Volume per atom and density of crystals that contain silicon

For 10 crystals that contain silicon, we calculated the volume per atom and density with PET-MAD-S 1.6, using UPET. The results are collected in the following table. The column with the mean atomic mass needs no calculation, since the formula alone determines it.

```
crystal	structure	mean atomic mass (u)	volume per atom (Å³)	density (g/cm³)
SiSn5N8	Pm	52.41	15.3	5.7
Hf2SiN4	spinel	63.01	11.4	9.2
Si7Ge2Sn	R3m	46.06	22.0	3.5
MgSiN2	I-42d	20.10	10.6	3.2
ScVSi2	Pmn2_1	38.02	15.2	4.1
Si2Ge4SnPb	Fmm2	84.07	25.8	5.4
Si2Ge3Sn	Cm	65.46	23.7	4.6
ZrSi3O8	Cmmm	25.29	9.0	4.7
SiGeO4	Imm2	27.45	18.6	2.4
Cd7Si	P4/mmm	101.87	20.8	8.1
```

In most cases, the crystal with the larger volume per atom also has the higher mean atomic mass. An exception: SiGeO4 has a volume per atom of 18.6 Å³ and Hf2SiN4 one of 11.4 Å³, so the volume per atom of SiGeO4 is larger. Even so, the mean atomic mass of SiGeO4 (27.45 u) is lower than that of Hf2SiN4 (63.01 u).

The tendency also breaks down for Si2Ge3Sn and Cd7Si. Although Si2Ge3Sn has a larger volume per atom than Cd7Si, 23.7 Å³ versus 20.8 Å³, its mean atomic mass of 65.46 u is lower than the 101.87 u of Cd7Si. Among the entries, 4 crystals contain germanium. Their volume per atom averages 22.5 Å³, and that of the other crystals 13.7 Å³. The volume per atom is largest for Si2Ge4SnPb (25.8 Å³) and smallest for ZrSi3O8 (9.0 Å³).